I ran MACE-MPA-0 calculations in MACE 0.3.16 for 13 crystals of space group P3m1, and the table below gives the mean nearest-neighbour distance and formation energy that came out of them. I included the mean atomic mass, though it comes from the formula alone and not from the calculations.

\begin{tabular}{lrrr}
\hline
crystal & mean atomic mass (u) & mean nearest-neighbour distance (Å) & formation energy (eV/atom) \\
\hline
LaLu2ScO6 & 63 & 2.2224 & -3.61 \\
AlCdCuO3 & 42 & 2.0585 & -1.53 \\
La2Y2Al2O9 & 44 & 2.1568 & -3.09 \\
Zn5GeO6 & 41 & 2.0073 & -1.44 \\
Al3In3As2N4 & 53 & 2.1309 & -0.28 \\
Hg5PbSe6 & 140 & 2.7420 & -0.24 \\
NbCo3Ru2 & 79 & 2.5358 & 0.17 \\
Zn2Cd3GeO6 & 53 & 2.0537 & -1.24 \\
HfTaC & 124 & 2.2273 & -0.66 \\
NbSiSnC & 63 & 2.2067 & 0.41 \\
Zn2TeSe & 84 & 2.5411 & -0.58 \\
GdLuO3 & 76 & 2.2587 & -3.66 \\
YAl2BN4 & 26 & 1.8329 & -0.85 \\
\hline
\end{tabular}

The mean nearest-neighbour distance follows the mean atomic mass fairly well, in the sense that crystals whose mean atomic mass is higher mostly have a larger mean nearest-neighbour distance too. HfTaC and NbCo3Ru2 go against the trend. With a mean atomic mass of 124 u, HfTaC lies above NbCo3Ru2 at 79 u, while its mean nearest-neighbour distance is smaller, at 2.2273 Å against 2.5358 Å. Of all the crystals in the table, Hg5PbSe6 has the largest mean nearest-neighbour distance, at 2.7420 Å, while YAl2BN4 has the smallest, at 1.8329 Å.